Crystals that contain tellurium: formation energy, density, mean nearest-neighbour distance and net spin moment per atom

Below are 7 crystals that contain tellurium with their formation energy, density, mean nearest-neighbour distance and net spin moment per atom. All values were calculated with PBE+D3(BJ) using VASP 6.6.1.

```
crystal     structure  formation energy (eV/atom)  density (g/cm³)  mean nearest-neighbour distance (Å)  net moment per atom (μB)
Re2TeS3          P3m1                      -0.236            8.860                                2.445                      0.08
VTeS            P-3m1                      -0.626            5.775                                2.451                      0.21
Re2TeSeS2        P3m1                      -0.150            9.218                                2.487                      0.08
Re2TeSe2S       P-3m1                      -0.084            9.638                                2.507                      0.07
VWTe2SeS         P3m1                      -0.466            7.956                                2.532                      0.14
ZrV3Te2Se6         Pm                      -0.722            6.297                                2.537                      0.27
NbVTe4          P-6m2                      -0.354            7.314                                2.737                      0.13
```

The highest formation energy in the table belongs to Re2TeSe2S (-0.084 eV/atom), the lowest to ZrV3Te2Se6 (-0.722 eV/atom). Crystals with a higher formation energy mostly have a smaller net spin moment per atom. The 3 crystals that contain rhenium have a mean formation energy of -0.157 eV/atom, the others one of -0.542 eV/atom.